Calculations with CP2K 2026.2 at the PBE level have now been completed for 7 crystals that contain hafnium, and the table gives their minimum direct gaps. These results rest on structures relaxed earlier with PBE+D3(BJ). The column of mean atomic masses follows from each formula and needs no calculation.

| crystal | mean atomic mass (u) | minimum direct gap (eV) |
|---|---|---|
| Hf3TiS8 (P2/m) | 69.98 | 0.4 |
| ZrHf3S8 (P2/m) | 73.60 | 0.8 |
| ZrHf4Se10 (P-3m1) | 106.33 | 1.1 |
| ZrHfS6 (Pm) | 57.76 | 1.2 |
| HfSnSe2S2 (P3m1) | 86.54 | 1.3 |
| ZrHf2S6 (R-3) | 71.17 | 1.5 |
| HfTiBr5Cl3 (P1) | 73.22 | 1.7 |

For minimum direct gap, the range runs from 0.4 eV for Hf3TiS8 up to 1.7 eV for HfTiBr5Cl3. Across these crystals, minimum direct gap does not follow mean atomic mass in any obvious way.